### A look at formation energy and mean nearest-neighbour distance in crystals of three elements

Calculations with r2SCAN in VASP give the formation energy and mean nearest-neighbour distance of 13 crystals of three elements, collected in the table below.

```
crystal   structure  formation energy (eV/atom)  mean nearest-neighbour distance (Å)
NbW2C3           Cm                     −0.2228                                2.191
NbAl6W         C2/m                     −0.3152                                2.684
Mg4Ag3Au      Im-3m                     −0.3258                                2.847
HfNbN2        P-6m2                     −1.6201                                2.225
TiSi2O6          C2                     −3.1037                                1.640
CdSiAs2       I-42d                     −0.2036                                2.437
LiAg2Sn     Heusler                     −0.2061                                2.866
TaInO4       Cmc2_1                     −2.5114                                1.961
LiSbS2       P4/mmm                     −0.7238                                2.628
GaAlSb2        C222                      0.0828                                2.813
ZrTiRe4      P6_3mc                     −0.3447                                2.710
ZrNbO4         R-3m                     −3.1448                                2.161
CdSnSb2       I-42d                     −0.0867                                2.830
```

By and large, the larger the mean nearest-neighbour distance, the higher the formation energy. The tendency has exceptions, among them Mg4Ag3Au and CdSiAs2. Although the mean nearest-neighbour distance of Mg4Ag3Au is larger, at 2.847 Å against 2.437 Å, its formation energy is lower: −0.3258 eV/atom against −0.2036 eV/atom.

Likewise, the mean nearest-neighbour distance of LiAg2Sn is larger than that of GaAlSb2, 2.866 Å compared with 2.813 Å, and still its formation energy is lower: −0.2061 eV/atom for LiAg2Sn, 0.0828 eV/atom for GaAlSb2. Split the table in two. The 3 crystals that contain oxygen average −2.9200 eV/atom in formation energy, the remainder −0.3966 eV/atom. Looking at formation energy alone, GaAlSb2 leads with 0.0828 eV/atom, and ZrNbO4 trails with −3.1448 eV/atom. In mean nearest-neighbour distance, NbW2C3 and ZrNbO4 hardly differ (2.191 Å and 2.161 Å), yet the formation energy of NbW2C3 is −0.2228 eV/atom while that of ZrNbO4 is −3.1448 eV/atom.